The table lists the change in volume per atom and density of states near the Fermi level of 12 point defects in crystals that contain niobium. All values come from calculations with PBEsol in VASP.

| crystal | crystal structure | defect | change in volume (%) | DOS within 0.4 eV of the Fermi level (states/eV per atom) |
|---|---|---|---|---|
| Ti3NbO8 | Pmm2 | Bi-doped, cell of 24 atoms | 2.5 | 0.334 |
| Nb3Al5 | Pmmm | Hg-doped, cell of 32 atoms | 0.8 | 0.511 |
| TiTaNbC3 | P-3m1 | 25% Sc | 0.7 | 0.289 |
| NbN | WC type | C-doped, cell of 36 atoms | 0.2 | 0.186 |
| NbMo2 | P-3m1 | 11.1% Ta | 0.2 | 0.557 |
| TiNbCo4 | F-43m | Ta-doped, cell of 24 atoms | 0.1 | 1.436 |
| Hf3NbN4 | Pm-3m | O-doped, cell of 32 atoms | 0.0 | 0.371 |
| Ti2NbAl9 | C2/m | Ge-doped, cell of 36 atoms | -0.3 | 0.336 |
| NbCrO4 | I-4m2 | 12.5% N | -0.6 | 0.358 |
| NbSi2 | I4/mmm | Mo-doped, cell of 27 atoms | -0.9 | 0.317 |
| Nb3Sn | Pm-3n | 25% Zn | -2.0 | 1.224 |
| Nb4AsP3 | C2 | 16.7% O | -2.9 | 0.342 |

Knowing the change in volume per atom of a crystal here says little about its density of states near the Fermi level. Averaged over the 4 crystals that contain titanium, the change in volume per atom is 0.8 %. The remaining crystals average -0.7 %. At 2.5 %, the change in volume per atom of Bi-doped Ti3NbO8 is the largest in the table. The smallest change in volume per atom belongs to Nb4AsP3 with 16.7% O, with -2.9 %.